# Computed density and volume per atom for crystals of space group Pm

We calculated the density and volume per atom of 12 crystals of space group Pm with PET-OMat-S in UPET 0.3.1, and the results are listed below. The mean atomic mass is not a result of the calculations. It follows directly from the formula.

\begin{tabular}{lrrr}
\hline
crystal & density (g/cm³) & volume per atom (Å³) & mean atomic mass (u) \\
\hline
LiCuBrCl & 3.491 & 22.098 & 46.46 \\
Zr3TiTe2O6 & 5.431 & 17.142 & 56.06 \\
Y4AlGaSb6 & 5.466 & 29.944 & 98.57 \\
Ti2V2PdSi3 & 5.483 & 14.699 & 48.54 \\
ZrTiV2Co4Si4 & 6.264 & 13.012 & 49.09 \\
Ge3PbTe4 & 6.379 & 30.440 & 116.94 \\
ZrCoPt2Si4 & 8.980 & 15.085 & 81.58 \\
Ni3PtGe4 & 9.460 & 14.519 & 82.71 \\
Pd4Ir4Si5Ge3 & 10.492 & 15.361 & 97.05 \\
HfRuN & 12.153 & 13.370 & 97.86 \\
NbW2CN2 & 12.219 & 11.339 & 83.44 \\
FePt3B4 & 13.860 & 10.248 & 85.54 \\
\hline
\end{tabular}

The density and the volume per atom mostly pull in opposite directions here: a higher density usually comes with a smaller volume per atom. Not all crystals follow this pattern. The density is higher for Pd4Ir4Si5Ge3 (10.492 g/cm³) than for ZrTiV2Co4Si4 (6.264 g/cm³), whereas the volume per atom of Pd4Ir4Si5Ge3 (15.361 Å³) is larger than that of ZrTiV2Co4Si4 (13.012 Å³). The larger volume per atom of Pd4Ir4Si5Ge3 would suggest a lower density, yet it is denser than ZrTiV2Co4Si4. The explanation lies in the atomic masses: on average 97.05 u for Pd4Ir4Si5Ge3 and 49.09 u for ZrTiV2Co4Si4. As density is mean atomic mass over volume per atom, the heavier atoms decide the outcome. Compare Y4AlGaSb6 with Ti2V2PdSi3: the density is almost equal, 5.466 g/cm³ against 5.483 g/cm³, while the volume per atom is 29.944 Å³ against 14.699 Å³.